**Crystals that contain sodium: longitudinal speed of sound, transverse speed of sound, bulk modulus and maximum zone-centre phonon frequency without LO shift**

The following table reports calculated longitudinal speed of sound, transverse speed of sound, bulk modulus and maximum zone-centre phonon frequency without LO shift for 9 crystals that contain sodium. The calculations were made with PET-MAD-S 1.6+D3(BJ), and UPET was used throughout.

```
crystal                    longitudinal speed of sound (km/s)  transverse speed of sound (km/s)  bulk modulus (GPa)  max. phonon at Γ, no LO shift (cm⁻¹)
KNaSe (P4/nmm)                                            3.8                              2.07                22.0                                 203.5
NaLiSe (P4/nmm)                                           4.5                              2.65                31.2                                 376.8
NaHgSb (P6_3/mmc)                                         2.8                              1.46                31.7                                 148.1
NaBiF4 (R-3m)                                             3.8                              2.03                49.9                                 434.7
NaSbF4 (R-3m)                                             4.8                              2.61                59.2                                 439.2
NaYF4 (R-3m)                                              5.4                              3.17                60.2                                 461.9
NaIn2AgS4 (C2/m)                                          4.3                              2.07                63.0                                 296.8
NaAsF4 (R-3m)                                             5.0                              2.31                68.2                                 439.6
NaCdF3 (cubic perovskite)                                 5.0                              2.37                68.4                                 491.9
```

The maximum zone-centre phonon frequency without LO shift ranges from 148.1 cm⁻¹ for NaHgSb to 491.9 cm⁻¹ for NaCdF3. A tendency is apparent: the maximum zone-centre phonon frequency without LO shift is mostly higher in those crystals where the longitudinal speed of sound is higher.

The tendency does not hold for NaIn2AgS4 and NaBiF4. With a longitudinal speed of sound of 4.3 km/s, NaIn2AgS4 lies above NaBiF4 at 3.8 km/s, yet the maximum zone-centre phonon frequency without LO shift of NaIn2AgS4 is lower, with 296.8 cm⁻¹ against 434.7 cm⁻¹. The series NaAsF4 439.6 cm⁻¹, NaSbF4 439.2 cm⁻¹, NaBiF4 434.7 cm⁻¹ differs in one element only, taken successively down a group, and the maximum zone-centre phonon frequency without LO shift diminishes with each step. Averaged over the 5 crystals that contain fluorine, the maximum zone-centre phonon frequency without LO shift amounts to 453.5 cm⁻¹. For the others, the average is 256.3 cm⁻¹.